Crystals that contain vanadium: mean nearest-neighbour distance and density

Here you find calculated mean nearest-neighbour distance and density for 14 crystals that contain vanadium. The method is LDA, and the program is GPAW. The mean atomic mass is taken from the formula. It is not a result of the calculations.

| crystal | structure | mean atomic mass (u) | mean nearest-neighbour distance (Å) | density (g/cm³) |
|---|---|---|---|---|
| Ta2VC3 | I4/mmm | 74.8 | 2.1173 | 12.2 |
| Ta2NbVC4 | Pmm2 | 69.2 | 2.1503 | 11.2 |
| V3Al3N8 | P-6 | 24.7 | 1.7581 | 3.4 |
| TiVGe2 | Pmm2 | 61.0 | 2.6049 | 7.0 |
| V3Sn | Pm-3n | 67.9 | 2.4981 | 7.9 |
| VO2 | P4_2/mnm | 27.6 | 1.8800 | 4.9 |
| VFeSb | half-Heusler | 76.2 | 2.4531 | 8.3 |
| VW | CsCl type | 117.4 | 2.6189 | 14.1 |
| VAl | Cmmm | 39.0 | 2.6071 | 4.8 |
| TaVSi2 | Pmmm | 72.0 | 2.5184 | 8.7 |
| V6SbN2 | P312 | 50.6 | 2.0448 | 6.6 |
| VOF | R-3 | 28.6 | 1.9383 | 4.7 |
| NbV3 | P4/mmm | 61.4 | 2.6133 | 7.4 |
| NbV2N3 | P-6 | 39.5 | 1.9327 | 6.8 |

As a rule, a higher mean atomic mass comes with a higher density. There may be exceptions. Take VFeSb and Ta2NbVC4. The mean atomic mass of VFeSb is higher (76.2 u vs. 69.2 u), but its density is lower (8.3 g/cm³ vs. 11.2 g/cm³). This goes against the trend. Why is VFeSb less dense than Ta2NbVC4? Its atoms are heavier, but they take up more room: 15.152 Å³ against 10.282 Å³. Density is mean atomic mass divided by volume per atom. So the larger volume explains it. The mean density is 10.7 g/cm³ for the 3 crystals that contain tantalum. It is 6.9 g/cm³ for the remaining crystals.